Computed surface energy and maximum atomic spin moment for films with (11-20) faces

The table covers 8 films with (11-20) faces. Each row gives the surface energy and maximum atomic spin moment as calculated with PBEsol in the unnamed code.

```
crystal           crystal structure    film  surface energy (J/m²)  max. spin moment of an atom (μB)
CoNiCu(11-20)                  P3m1   6.2 Å                  2.503                               1.9
MnNiF6(11-20)                   R-3   7.4 Å                  0.909                               2.7
EuAl2GaAs(11-20)               P3m1   6.3 Å                  0.871                               6.8
CsNiCl3(11-20)             P6_3/mmc  10.6 Å                  0.189                               1.4
CeNiAs(11-20)              P6_3/mmc   6.1 Å                  1.579                               0.7
ZrCrCN(11-20)                  P3m1   6.0 Å                  1.407                               0.5
MnFeNiPt(11-20)                 R3m   8.0 Å                  2.279                               3.9
CsVBr3(11-20)              P6_3/mmc  11.2 Å                  0.149                               2.4
```

I could not find a consistent link between the maximum atomic spin moment and the surface energy in these data. Of all entries, CoNiCu(11-20) has the highest surface energy (2.503 J/m²), while the surface energy of CsVBr3(11-20) is lowest (0.149 J/m²).